Each row holds one of 9 crystals that contain chlorine. The columns give elastic constant C12, mean nearest-neighbour distance and elastic constant C11. The values come from calculations with PW91 in SIESTA.

```
crystal               C12 (GPa)  mean nearest-neighbour distance (Å)  C11 (GPa)
SrCl2 (fluorite)           20.2                               3.0500      68.74
RbAgCl2 (P-3m1)            22.8                               2.9613      35.65
KAgCl2 (P-3m1)             23.9                               2.9179      37.91
Na3BrCl2 (P-6m2)           18.6                               2.8873      39.18
ZnCdAsCl (P-6m2)           59.8                               2.6869      46.71
MgCdAsCl (P-6m2)           44.8                               2.6827      61.05
Sc2PCl3 (P4/mmm)           25.8                               2.5409     135.16
Na3CuCl4 (P-43m)           25.1                               2.4854      27.75
Ba3In2Cl2O5 (I4/mmm)       78.5                               2.4794     117.85
```

The mean nearest-neighbour distance and the elastic constant C12 tend to move in opposite directions in this table. One exception is ZnCdAsCl. Its mean nearest-neighbour distance of 2.6869 Å exceeds the 2.4854 Å of Na3CuCl4. Its elastic constant C12, 59.8 GPa, is nevertheless higher than the 25.1 GPa of Na3CuCl4. The mean nearest-neighbour distance ranges from 2.4794 Å for Ba3In2Cl2O5 to 3.0500 Å for SrCl2.